Crystals of two elements and their elastic constant C11 and shear modulus

The table lists the elastic constant C11 and shear modulus of 16 crystals of two elements, calculated with PBEsol in GPAW 26.7.0.

```
crystal,structure,C11 (GPa),shear modulus (GPa)
CaF2,fluorite,166.7,42.0
TiO2,fluorite,632.2,88.7
YTl3,Cu3Au type,80.2,20.8
PtMo3,Cu3Au type,388.7,132.8
LiMg,CsCl type,37.0,17.4
Cs2S,P6_3/mmc,35.0,7.6
Al3Ag,Cu3Au type,152.2,22.8
Ti3Cu,Pm-3n,238.2,59.2
GeO2,P3_221,53.8,23.0
CoNi3,Cu3Au type,323.1,112.5
LiPd7,Fm-3m,231.1,60.3
LiAg7,Fm-3m,130.4,36.5
Y2O3,P-3m1,261.1,52.9
LiCl,zinc blende,31.2,7.4
HgTe,P3_221,49.4,15.3
Li3Bi,Fm-3m,41.6,22.9
```

The highest elastic constant C11 in the table belongs to TiO2 (632.2 GPa), the lowest elastic constant C11 to LiCl (31.2 GPa). A higher shear modulus is, for most entries, accompanied by a higher elastic constant C11. The trend does not hold for GeO2 and Al3Ag. Although the shear modulus of GeO2, 23.0 GPa, is higher than that of Al3Ag, 22.8 GPa, the elastic constant C11 of GeO2 (53.8 GPa) is lower than that of Al3Ag (152.2 GPa). The tendency is also not followed by LiPd7 relative to Y2O3. The shear modulus is higher for LiPd7 (60.3 GPa) than for Y2O3 (52.9 GPa), whereas the elastic constant C11 is lower for LiPd7 (231.1 GPa) than for Y2O3 (261.1 GPa). Averaged over the 3 crystals that contain oxygen, the elastic constant C11 is 315.7 GPa. For the remaining crystals the mean is 146.5 GPa.